**Computed effective hole mass and minimum direct gap of selected crystals of four elements**

Calculations were carried out with SIESTA at the PBEsol level for 12 crystals of four elements. The effective hole mass and minimum direct gap obtained are listed below. The calculations were based on structures relaxed in advance with r2SCAN. Unlike the other quantities, the mean atomic mass follows from the composition alone and was not obtained from the calculations.

```
crystal     structure  hole mass (mₑ)  mean atomic mass (u)  minimum direct gap (eV)
BaZrAl2O6      P2_1/c            1.43                    38                     3.99
Hf2TiSiO8        Cmm2            2.16                    47                     2.01
Cd5TeSe2S2      I-4m2            0.19                    91                     0.51
Zn4PbTe4Se        R3m            0.32                   106                     0.67
Lu2YSc3O9        P3m1            0.91                    48                     3.79
LaYAl2O6       P2_1/c            1.54                    38                     3.22
MgPbSeS         P-6m2            0.29                    86                     1.03
KLaZr2O6        I-42m            1.30                    46                     3.55
ScNbSi2O8       I-4m2            2.25                    27                     2.98
ScAl2Ga3N6      P-4m2            0.79                    33                     2.50
BaZrAl2O6      P4/mmm            0.79                    38                     2.05
YSc4InN6           Cm            0.40                    39                     0.48
```

Among the crystals listed, the minimum direct gap is largest for BaZrAl2O6 (P2_1/c), at 3.99 eV, and smallest for YSc4InN6, at 0.48 eV. Crystals with a larger effective hole mass tend to have a larger minimum direct gap as well. A departure from this tendency is seen for Hf2TiSiO8 and Lu2YSc3O9. Although the effective hole mass of Hf2TiSiO8 (2.16 mₑ) is larger than that of Lu2YSc3O9 (0.91 mₑ), its minimum direct gap is smaller, at 2.01 eV against 3.79 eV. For ScNbSi2O8 relative to BaZrAl2O6 (P2_1/c), too, the tendency is not observed. With 2.25 mₑ against 1.43 mₑ, the effective hole mass of ScNbSi2O8 is larger, whereas its minimum direct gap of 2.98 eV is smaller than the value of 3.99 eV found for BaZrAl2O6 (P2_1/c). A mean minimum direct gap of 3.08 eV is obtained for the 7 crystals that contain oxygen, compared with 1.04 eV for the rest.